Calculated density of states near the Fermi level, maximum shift of a host atom and defect formation energy of point defects in crystals that contain arsenic

We calculated the density of states near the Fermi level, maximum shift of a host atom and defect formation energy of 8 point defects in crystals that contain arsenic with PBE, using the unnamed code. The values are collected below.

| crystal | crystal structure | defect | DOS within 0.4 eV of the Fermi level (states/eV per atom) | max. shift of a host atom (Å) | defect formation energy (eV) |
|---|---|---|---|---|---|
| Al3In3Sb2AsP3 | Pmm2 | P vacancy (next to 3 Al and 1 In), cell of 47 atoms | 0.16 | 2.47 | 2.6 |
| GaB6As | C2 | As interstitial, cell of 33 atoms | 0.15 | 1.97 | 2.2 |
| Hg2AsI | R3m | I vacancy, cell of 27 atoms | 0.19 | 0.48 | 1.9 |
| In5As4N | R3m | As vacancy (site 3 of 4), cell of 29 atoms | 0.16 | 0.42 | 1.9 |
| BaPd2As2 | I4/mmm | Pd vacancy, cell of 24 atoms | 0.52 | 0.10 | 0.8 |
| BaAg2As2 | I4/mmm | Ag-on-As antisite, cell of 25 atoms | 0.30 | 0.09 | 0.3 |
| Sc2Ta2GaAs | F222 | Sc-on-Ga antisite, cell of 36 atoms | 0.53 | 0.09 | 2.5 |
| LaOs4As12 | Im-3 | Os vacancy, cell of 33 atoms | 0.23 | 0.04 | 2.4 |

The P vacancy in Al3In3Sb2AsP3 has the highest defect formation energy, at 2.6 eV. The Ag-on-As antisite in BaAg2As2 has the lowest, at 0.3 eV. In this set, the maximum shift of a host atom does not follow the defect formation energy in any clear way. Only neutral defects are considered. Their energies assume atoms are exchanged with the pure elements.